Calculated with PBEsol in VASP: density and volume per atom of 13 crystals that contain cerium. Mean atomic mass is a property of the formula, not a result of these runs.

| crystal | structure | density (g/cm³) | mean atomic mass (u) | volume per atom (Å³) |
|---|---|---|---|---|
| CeLu2H9 | P-3m1 | 8.5 | 42 | 8.2 |
| CeZr3O8 | Pm-3m | 6.6 | 45 | 11.4 |
| Ce2AlRuO6 | P4/mmm | 7.5 | 50 | 11.2 |
| Rb3CeF6 | Fm-3m | 3.6 | 51 | 23.3 |
| CeBC | I4mm | 5.9 | 54 | 15.2 |
| Ce2HfO6 | I4/mmm | 8.4 | 62 | 12.2 |
| CeAg2P2 | P4/nmm | 7.3 | 84 | 19.0 |
| CeSi | Pnma | 6.3 | 84 | 22.3 |
| CeHfN2 | P4/mmm | 10.7 | 87 | 13.4 |
| Ca3Ce3Sn2 | Pmmm | 5.8 | 97 | 27.9 |
| CeAu2Si2 | I4/mmm | 10.6 | 118 | 18.4 |
| La3Ce | Cu3Au type | 7.5 | 139 | 30.9 |
| Ce2BiSb | R-3m | 8.0 | 153 | 31.5 |

Crystals with a higher mean atomic mass mostly have a larger volume per atom as well. CeHfN2 and Rb3CeF6 go against this. CeHfN2 has the higher mean atomic mass (87 u against 51 u), yet its volume per atom is smaller: 13.4 Å³ against 23.3 Å³.

Similar mean atomic mass does not mean similar volume per atom. For Ce2AlRuO6 and Rb3CeF6, the mean atomic mass is 50 u and 51 u, the volume per atom 11.2 Å³ and 23.3 Å³. Ce2BiSb has the largest volume per atom in the table, 31.5 Å³. CeLu2H9 has the smallest, 8.2 Å³.